# Crystals that contain palladium: mean nearest-neighbour distance, Poisson's ratio, Debye temperature and Young's modulus

Below are 10 crystals that contain palladium with their mean nearest-neighbour distance, Poisson's ratio, Debye temperature and Young's modulus. All values come from PBEsol calculations run in VASP.

| crystal | mean nearest-neighbour distance (Å) | Poisson's ratio | elastic Debye temperature (K) | Young's modulus (GPa) |
|---|---|---|---|---|
| AgPdSnSb (P3m1) | 2.735 | 0.366 | 208 | 71.7 |
| LiTiAlPd (F-43m) | 2.637 | 0.246 | 510 | 192.0 |
| ScPdP (half-Heusler) | 2.567 | 0.350 | 354 | 117.7 |
| Li3ScPd4 (Im-3m) | 2.631 | 0.311 | 331 | 109.7 |
| SrPdO2 (P4/mmm) | 2.172 | 0.286 | 415 | 157.3 |
| HfPdRuSi2 (I-4m2) | 2.454 | 0.309 | 406 | 231.2 |
| Ca2AgPd2 (Immm) | 2.768 | 0.339 | 246 | 70.0 |
| TiPdSi2 (Pmmm) | 2.645 | 0.430 | 276 | 69.3 |
| CoNiPd (P3m1) | 2.469 | 0.307 | 442 | 249.9 |
| FeNiPd2 (P4/mmm) | 2.619 | 0.312 | 409 | 229.4 |

The largest mean nearest-neighbour distance in the table belongs to Ca2AgPd2 (2.768 Å), the smallest to SrPdO2 (2.172 Å). The Young's modulus and the mean nearest-neighbour distance tend to move in opposite directions: where the Young's modulus is higher, the mean nearest-neighbour distance is usually smaller. An exception appears with LiTiAlPd, whose Young's modulus of 192.0 GPa exceeds that of ScPdP (117.7 GPa). Its mean nearest-neighbour distance, 2.637 Å, is nevertheless larger than that of ScPdP, 2.567 Å. Likewise, CoNiPd has a higher Young's modulus than SrPdO2 (249.9 GPa against 157.3 GPa) but a mean nearest-neighbour distance that is larger (2.469 Å against 2.172 Å).